The table lists the net spin moment per atom and density of states near the Fermi level of 9 crystals that contain germanium, calculated with LDA in FLEUR. The structures had been relaxed beforehand with PBEsol. Unlike the other columns, the mean atomic mass follows directly from the formula.

| crystal | structure | net moment per atom (μB) | mean atomic mass (u) | DOS within 0.2 eV of the Fermi level (states/eV per atom) |
|---|---|---|---|---|
| CrCo2Ge | Heusler | 0.982 | 60.62 | 0.8 |
| CrCoGe | P6_3/mmc | 0.579 | 61.19 | 1.3 |
| CrGe | P2_13 | 0.000 | 62.31 | 1.2 |
| CrGe | zinc blende | 1.020 | 62.31 | 0.5 |
| VGe3 | Pm-3n | 0.353 | 67.21 | 0.7 |
| MnNiAgGe | F-43m | 0.968 | 73.53 | 0.5 |
| Co3W3SiGe2 | P-62m | 0.000 | 100.18 | 1.4 |
| GdRu2Ge2 | I4/mmm | 1.407 | 100.93 | 0.6 |
| MnAgPtGe | F-43m | 0.994 | 107.63 | 0.4 |

Broadly, a higher density of states near the Fermi level goes with a smaller net spin moment per atom in this set. Despite a density of states near the Fermi level of 0.6 states/eV per atom, higher than the 0.4 states/eV per atom of MnAgPtGe, GdRu2Ge2 has a net spin moment per atom of 1.407 μB, which is larger than the 0.994 μB of MnAgPtGe.